This table gives calculated values of the density, density of states near the Fermi level, formation energy and volume per atom for 9 crystals of space group P6_3/mmc. The calculations used PBEsol and were carried out in VASP 6.6.1.

```
crystal  density (g/cm³)  DOS within 0.2 eV of the Fermi level (states/eV per atom)  formation energy (eV/atom)  volume per atom (Å³)
PdPt2              18.17                                                      1.781                       0.153                  15.1
VRh3               11.30                                                      0.594                      -0.409                  13.2
BaInAs              5.92                                                      0.535                      -0.618                  30.6
TiCuAs              7.08                                                      0.457                      -0.413                  14.6
LaCrGe3             7.39                                                      0.341                      -0.510                  18.4
InAuPd             13.47                                                      0.326                      -0.360                  17.2
TaPbS2              8.84                                                      0.313                      -0.940                  21.2
InAgAu             12.63                                                      0.221                      -0.048                  18.4
MnSbO3              5.86                                                      0.147                      -1.364                  12.7
```

The values given here reveal no systematic dependence of the volume per atom on the formation energy.